# On the mean nearest-neighbour distance and density of crystals of three elements

This table holds calculated mean nearest-neighbour distance and density for 13 crystals of three elements, obtained with PET-OMAD-S in UPET.

```
crystal               mean nearest-neighbour distance (Å)  density (g/cm³)
In2AsN (P4/mmm)                                      2.62            7.332
ZnCd5Te6 (P3m1)                                      2.77            5.806
RuWSi (half-Heusler)                                 2.50           10.866
Al4AsN3 (Pm-3m)                                      2.23            4.236
BaAuP (P6_3/mmc)                                     2.81            8.120
LuTaO4 (P2/c)                                        1.97            9.324
TiZnPd2 (P4/mmm)                                     2.67            9.286
ZnSnAs2 (Ama2)                                       2.48            5.539
GaCuRu (I4mm)                                        2.54           10.087
Al2InNi (P2/m)                                       2.60            5.782
TiGeO4 (Cmmm)                                        1.91            5.162
Cd2TeSe (R-3m)                                       2.88            7.277
AlIn2N3 (Cmc2_1)                                     1.98            6.082
```

The mean nearest-neighbour distance and the density did not appear to be related in any clear way here. With almost equal mean nearest-neighbour distance (2.50 Å for RuWSi, 2.48 Å for ZnSnAs2), the two differed clearly in density, at 10.866 g/cm³ and 5.539 g/cm³.